# Crystals that contain molybdenum: density and longitudinal speed of sound

We calculated density and longitudinal speed of sound for 10 crystals that contain molybdenum with PBEsol. The unnamed code was used for all runs. The results are listed below.

\begin{tabular}{lrr}
\hline
crystal & density (g/cm³) & longitudinal speed of sound (km/s) \\
\hline
MoO3 (ReO3 type) & 4.40 & 9.332 \\
ZrTiMo2N4 (P3m1) & 7.85 & 8.557 \\
NbAlMoC (P-6m2) & 6.91 & 7.250 \\
TaMoN2 (Pmm2) & 12.32 & 7.202 \\
VMo4Si2Ge (I4/mcm) & 8.35 & 6.962 \\
TiAl4Mo (Amm2) & 4.60 & 6.769 \\
TaMoC2 (P-6) & 11.06 & 6.545 \\
WMoGeC (P3m1) & 11.86 & 6.437 \\
NbWMo2 (P2/m) & 12.25 & 5.877 \\
PtIrWMo (Pmmm) & 18.74 & 5.630 \\
\hline
\end{tabular}

A higher density tends to go with a lower longitudinal speed of sound. This is a tendency, not a strict rule. The tendency does not hold for TaMoN2 and TaMoC2. Here TaMoN2 has the higher density, 12.32 g/cm³ against 11.06 g/cm³, but a higher longitudinal speed of sound, 7.202 km/s against 6.545 km/s. The highest longitudinal speed of sound is found for MoO3, with 9.332 km/s. The lowest is found for PtIrWMo, with 5.630 km/s. Of the crystals listed, 3 contain tungsten. Their mean longitudinal speed of sound is 5.981 km/s, against 7.517 km/s for the others.